Crystals of the CsCl type: Fermi velocity and density of states near the Fermi level

The 10 crystals of the CsCl type in the table below were treated with LDA in GPAW 26.7.0, and their calculated Fermi velocity and density of states near the Fermi level are listed. All calculations were carried out on structures relaxed beforehand with PBE. The column for mean atomic mass requires no calculation, since it is fixed by the formula of each crystal.

| crystal | mean Fermi velocity (×10⁵ m/s) | mean atomic mass (u) | DOS within 0.2 eV of the Fermi level (states/eV per atom) |
|---|---|---|---|
| AlCo | 3.2 | 42.96 | 0.5 |
| FeNi | 2.3 | 57.27 | 1.7 |
| FeCo | 3.5 | 57.39 | 0.9 |
| LiAg | 8.8 | 57.41 | 0.3 |
| CoGe | 3.0 | 65.78 | 0.9 |
| SiSn | 13.6 | 73.40 | 0.6 |
| InNi | 7.4 | 86.76 | 0.5 |
| InAg | 12.1 | 111.34 | 0.4 |
| InAu | 11.3 | 155.89 | 0.4 |
| TaW | 7.0 | 182.39 | 0.7 |

Values of the density of states near the Fermi level range from 0.3 states/eV per atom for LiAg to 1.7 states/eV per atom for FeNi. The density of states near the Fermi level broadly decreases as the Fermi velocity increases across the table. SiSn and LiAg depart from this pattern: with 13.6 ×10⁵ m/s against 8.8 ×10⁵ m/s, SiSn has the higher Fermi velocity, yet its density of states near the Fermi level of 0.6 states/eV per atom is higher than the 0.3 states/eV per atom found for LiAg. A further exception is TaW: its Fermi velocity of 7.0 ×10⁵ m/s is higher than that of AlCo (3.2 ×10⁵ m/s), yet its density of states near the Fermi level, 0.7 states/eV per atom, is higher than the 0.5 states/eV per atom found for AlCo. Of the crystals in the table, 3 contain indium. Their mean density of states near the Fermi level is 0.4 states/eV per atom, whereas the remaining crystals average 0.8 states/eV per atom.